**Table of refractive index at 193 nm, mean nearest-neighbour distance and formation energy for crystals of space group I4/mmm**

Calculations with PBEsol in GPAW gave the refractive index at 193 nm, mean nearest-neighbour distance and formation energy of 8 crystals of space group I4/mmm. The table shows the results. The mean atomic mass is not a calculated result. It follows from the formula.

| crystal | mean atomic mass (u) | refractive index at 193 nm | mean nearest-neighbour distance (Å) | formation energy (eV/atom) |
|---|---|---|---|---|
| VPt8 | 179 | 1.209 | 2.70 | −0.28 |
| Pb3Te2Se | 159 | 1.349 | 3.10 | −0.40 |
| Lu5YAl2N2 | 105 | 1.320 | 2.49 | −0.99 |
| PdPb3O4 | 99 | 1.398 | 2.24 | −0.76 |
| Ge3Te2Se | 92 | 1.693 | 2.84 | −0.13 |
| Ba2PdPbO4 | 82 | 1.857 | 2.27 | −1.72 |
| Ba3PdO4 | 73 | 1.894 | 2.29 | −2.06 |
| MgSn2SeS2 | 67 | 1.511 | 2.69 | −0.72 |

In most cases, a higher refractive index at 193 nm comes with a lower mean atomic mass. Ba2PdPbO4 and MgSn2SeS2 go against this trend. Ba2PdPbO4 has the higher refractive index at 193 nm of the two, 1.857 against 1.511. Yet its mean atomic mass is higher: 82 u against 67 u. The refractive index at 193 nm ranges from 1.209 for VPt8 to 1.894 for Ba3PdO4.